For 8 crystals of space group Cmmm, we worked out the density, formation energy and mean nearest-neighbour distance. The method was rev-vdW-DF2, and the program was VASP. The table shows the values. The mean atomic mass is fixed by the formula. The calculations do not change it.

```
crystal,density (g/cm³),formation energy (eV/atom),mean atomic mass (u),mean nearest-neighbour distance (Å)
TlAuH4,8.467,0.3459,68,1.873
InAuH4,6.822,0.3420,53,1.695
GaAuH4,6.506,0.2939,45,1.609
AlAuH4,5.712,0.2268,38,1.632
LiFeH4,2.480,0.0560,11,1.640
InCd,7.680,0.0303,114,3.194
AuBiCl4,5.265,-0.6953,91,2.684
SiCO4,3.800,-1.0711,17,1.635
```

There is a trend in the table. Crystals with a larger mean nearest-neighbour distance tend to have a higher mean atomic mass. The trend does not hold for LiFeH4 and GaAuH4. LiFeH4 has a mean nearest-neighbour distance of 1.640 Å and GaAuH4 one of 1.609 Å. Still, the mean atomic mass of LiFeH4 is lower: 11 u against 45 u.